Calculated mean nearest-neighbour distance and density for crystals that contain tantalum

For 8 crystals that contain tantalum, mean nearest-neighbour distance and density were calculated with r2SCAN+D3(BJ) in VASP 6.6.1. The table sums up what came out. Mean atomic mass is listed for reference only. It comes from the formula, not from the calculations.

```
crystal            mean atomic mass (u)  mean nearest-neighbour distance (Å)  density (g/cm³)
TaPtTe4 (P2/m)                   147.74                                2.729             8.93
TaPtTe5 (Cmcm)                   144.86                                2.717             8.59
ZrHfTa2Te8 (P2/m)                137.70                                2.834             7.96
TaPtSe4 (P-3m1)                  115.32                                2.551             8.61
Ta3NbSe8 (R3m)                   105.63                                2.588             7.92
TaWS4 (Pm)                        82.17                                2.420             7.36
TaMo3Se3S5 (P3m1)                 72.17                                2.461             6.24
TaMoS4 (P-6m2)                    67.52                                2.434             6.01
```

In most cases a higher mean atomic mass goes along with a larger mean nearest-neighbour distance. TaPtTe4 goes against this: its mean atomic mass is higher than that of ZrHfTa2Te8 (147.74 u against 137.70 u), yet its mean nearest-neighbour distance is smaller (2.729 Å against 2.834 Å). ZrHfTa2Te8 comes out on top for mean nearest-neighbour distance with 2.834 Å, while TaWS4 sits at the bottom with 2.420 Å.